# Outward shift of the neighbours and defect formation energy of niobium vacancies

Here are 9 niobium vacancies. We calculated their outward shift of the neighbours and defect formation energy with PET-OMAD-S, using UPET.

```
crystal   crystal structure                                              defect  mean outward shift of neighbours (Å)  defect formation energy (eV)
NbP                  I4_1md                        Nb vacancy, cell of 35 atoms                                 −0.03                          1.69
TaNbN2                   Cm          Nb vacancy (site 1 of 2), cell of 23 atoms                                  0.11                          2.61
Ta7Nb9                Pm-3m         Nb vacancy (next to 8 Nb), cell of 31 atoms                                 −0.09                          2.60
Nb3CN2                P-6m2          Nb vacancy (next to 6 N), cell of 23 atoms                                  0.12                          4.24
TaNbS2F4             P4/mmm                        Nb vacancy, cell of 31 atoms                                  0.16                          1.79
Nb5CN4                 I4/m  Nb vacancy (next to 1 C and 5 N), cell of 29 atoms                                  0.01                          1.38
TaNb3P4                  Cm          Nb vacancy (site 1 of 3), cell of 23 atoms                                 −0.04                          3.89
Ta6Nb                   R-3                        Nb vacancy, cell of 34 atoms                                 −0.08                          2.96
Nb2CrWN2               P4mm          Nb vacancy (site 2 of 2), cell of 23 atoms                                  0.03                          3.08
```

The defect formation energy runs from 1.38 eV for the Nb vacancy in Nb5CN4 up to 4.24 eV for the Nb vacancy in Nb3CN2. In this set of crystals, the outward shift of the neighbours and the defect formation energy don't show a clear connection. The defects are neutral. Their energies are for atoms exchanged with the pure elements.